Crystals that contain manganese: degree of spin polarisation near the Fermi level and net spin moment per atom

The table below collects the degree of spin polarisation near the Fermi level and net spin moment per atom of 7 crystals that contain manganese, all of them calculated with WC in GPAW 26.7.0. The crystal structures used here had been relaxed beforehand with PBE.

| crystal | degree of spin polarisation (%) | net moment per atom (μB) |
|---|---|---|
| MgMnGe (P4/nmm) | 23.7 | 0.7 |
| MnMoN2 (P-6m2) | 54.0 | 0.7 |
| Mn4AlGaC4 (C2/m) | 47.1 | 0.9 |
| MnCoP (P-62m) | 36.6 | 1.0 |
| MnAlNi (P6_3/mmc) | 39.5 | 1.1 |
| Mn2FeNi (P4/mmm) | 35.2 | 1.9 |
| Mn2CoNi (P4/mmm) | 43.3 | 2.2 |

In this table the net spin moment per atom does not follow the degree of spin polarisation near the Fermi level in any evident manner. Of the crystals listed, MnMoN2 has the highest degree of spin polarisation near the Fermi level, 54.0 %, and MgMnGe the lowest, at 23.7 %.